All values below come from optB88-vdW calculations in SIESTA 5.4.2 and give the elastic constant C13, Debye temperature and Poisson's ratio of 11 crystals that contain phosphorus.

| crystal | structure | C13 (GPa) | elastic Debye temperature (K) | Poisson's ratio |
|---|---|---|---|---|
| NbP | I4_1md | 125 | 522 | 0.27 |
| B2PN | P-4m2 | 103 | 1290 | 0.13 |
| AlBP2 | R3m | 47 | 687 | 0.21 |
| Y2PN | P4/mmm | 44 | 506 | 0.20 |
| CdSnP2 | I-42d | 44 | 272 | 0.29 |
| CaCdPF | P4/nmm | 41 | 320 | 0.30 |
| CdPbP2 | I-42d | 40 | 221 | 0.30 |
| La2PN | P4/mmm | 38 | 357 | 0.23 |
| GaBAsP | R3m | 35 | 497 | 0.20 |
| InBSbP | R3m | 30 | 337 | 0.24 |
| GaInSbP | R3m | 25 | 262 | 0.26 |

Of the crystals listed, 3 contain cadmium. Their mean Poisson's ratio is 0.30, that of the others 0.22. Across the table, Poisson's ratios and Debye temperatures mostly move in opposite directions. Compare NbP with La2PN: the Poisson's ratio of NbP is higher at 0.27 (against 0.23), but its Debye temperature of 522 K is higher than the 357 K of La2PN.